Below are calculated values of maximum atomic spin moment, density and volume per atom for 9 crystals that contain oxygen. The calculations used LDA+U in VASP. The mean atomic mass needs no calculation. The formula fixes it.

| crystal | structure | max. spin moment of an atom (μB) | mean atomic mass (u) | density (g/cm³) | volume per atom (Å³) |
|---|---|---|---|---|---|
| Gd2O3 | P-3m1 | 6.9 | 72 | 8.8 | 13.619 |
| NiO | R-3m | 1.6 | 37 | 7.5 | 8.302 |
| ScMn2BiO6 | R3 | 4.3 | 46 | 6.8 | 11.252 |
| SrCeAlO4 | I4mm | 1.0 | 46 | 6.3 | 12.066 |
| MoO2 | P4_2/mnm | 2.0 | 43 | 6.2 | 11.357 |
| BaMnO3 | P6_3/mmc | 2.9 | 48 | 6.0 | 13.227 |
| BaSrMn2O6 | P-6m2 | 2.9 | 43 | 5.7 | 12.609 |
| MnO | R-3m | 4.5 | 35 | 5.7 | 10.412 |
| SrMnO3 | P6_3/mmc | 2.9 | 38 | 5.3 | 11.868 |

Of all entries, Gd2O3 shows the largest volume per atom (13.619 Å³). The smallest volume per atom belongs to NiO (8.302 Å³). The mean atomic mass and the volume per atom tend to rise together. Some crystals do not follow this. ScMn2BiO6 and BaSrMn2O6 do not fit the tendency. The mean atomic mass is 46 u for ScMn2BiO6 and 43 u for BaSrMn2O6. The volume per atom is 11.252 Å³ for ScMn2BiO6 and 12.609 Å³ for BaSrMn2O6, so the volume per atom of ScMn2BiO6 is smaller.